The table lists density and volume per atom for 12 crystals of space group Amm2, calculated with PBE in the unnamed plane-wave code. Mean atomic mass is not a calculated result. It follows from the formula.

| crystal | mean atomic mass (u) | density (g/cm³) | volume per atom (Å³) |
|---|---|---|---|
| TiAl2CoPt2 | 91.82 | 10.67 | 14.3 |
| W2Si3Ge | 87.43 | 10.29 | 14.1 |
| MgCoAu | 93.40 | 9.82 | 15.8 |
| NaScBi2Sb2 | 121.57 | 7.15 | 28.2 |
| Ba2HfTiO6 | 59.70 | 6.96 | 14.2 |
| HfCo2WO8 | 50.68 | 6.02 | 14.0 |
| Ba3CaZn2N4 | 63.89 | 4.94 | 21.5 |
| In4AsP3 | 78.39 | 4.79 | 27.2 |
| In2BrCl | 86.25 | 4.36 | 32.8 |
| Zn4SeS3 | 54.58 | 4.32 | 21.0 |
| AlGa3P4 | 45.01 | 3.58 | 20.9 |
| SiC | 20.05 | 3.01 | 11.1 |

On the whole, density follows mean atomic mass: the higher the mean atomic mass, the higher the density, with exceptions. In2BrCl and Ba2HfTiO6 go against this: In2BrCl has the higher mean atomic mass (86.25 u against 59.70 u) but the lower density (4.36 g/cm³ against 6.96 g/cm³).

In2BrCl has the heavier atoms but is less dense than Ba2HfTiO6, because its atoms take up more room (32.8 Å³ per atom against 14.2 Å³). NaScBi2Sb2 is another exception: its mean atomic mass is higher than that of TiAl2CoPt2 (121.57 u against 91.82 u), yet its density is lower (7.15 g/cm³ against 10.67 g/cm³). The lower density of NaScBi2Sb2 comes from a larger volume per atom (28.2 Å³, against 14.3 Å³ for TiAl2CoPt2), which more than makes up for its heavier atoms. The density of TiAl2CoPt2, 10.67 g/cm³, is the highest in the table. That of SiC, 3.01 g/cm³, is the lowest.